# Outward shift of the neighbours, density of states near the Fermi level, maximum shift of a host atom and defect formation energy of point defects in crystals that contain tungsten

The table lists outward shift of the neighbours, density of states near the Fermi level, maximum shift of a host atom and defect formation energy for 9 point defects in crystals that contain tungsten, calculated at the PBEsol level with the unnamed plane-wave code.

| crystal | crystal structure | defect | mean outward shift of neighbours (Å) | DOS within 0.4 eV of the Fermi level (states/eV per atom) | max. shift of a host atom (Å) | defect formation energy (eV) |
|---|---|---|---|---|---|---|
| WSiGe | Amm2 | Si-on-Ge antisite (next to 2 Ge, 3 Si and 5 W), cell of 24 atoms | -0.021 | 0.200 | 0.0 | -0.6 |
| HfNbW2O8 | P2/m | O vacancy (next to 2 Nb and 1 W), cell of 23 atoms | -0.338 | 0.363 | 0.5 | 5.8 |
| WMo7N8 | Pmm2 | N vacancy (site 4 of 4), cell of 31 atoms | -0.008 | 0.413 | 0.0 | 1.7 |
| Ta2WMoP4 | Amm2 | P vacancy (next to 1 Mo, 4 Ta and 1 W), cell of 23 atoms | -0.001 | 0.449 | 0.1 | 3.9 |
| NbWMo | P3m1 | Mo-on-Nb antisite, cell of 27 atoms | -0.019 | 0.495 | 0.0 | 0.1 |
| WMo | Cmme | W-on-Mo antisite, cell of 36 atoms | 0.002 | 0.538 | 0.0 | 0.0 |
| Nb4WMo5 | P4/mmm | Nb-on-W antisite, cell of 40 atoms | 0.014 | 0.611 | 0.0 | -0.2 |
| Ti2WMoH2 | Cm | W-on-Mo antisite, cell of 24 atoms | 0.011 | 0.611 | 0.0 | 0.1 |
| RuWN | P4/nmm | N vacancy, cell of 23 atoms | -0.004 | 0.682 | 0.1 | 0.7 |

The N vacancy in RuWN has the highest density of states near the Fermi level (0.682 states/eV per atom), the Si-on-Ge antisite in WSiGe the lowest (0.200 states/eV per atom). A larger outward shift of the neighbours tends to go with a higher density of states near the Fermi level. The W-on-Mo antisite in WMo and the N vacancy in RuWN run against this trend. The outward shift of the neighbours of the W-on-Mo antisite in WMo is larger (0.002 Å against -0.004 Å), but its density of states near the Fermi level is lower (0.538 states/eV per atom against 0.682 states/eV per atom). Energies are given for neutral defects, referenced to the pure elements for exchanged atoms.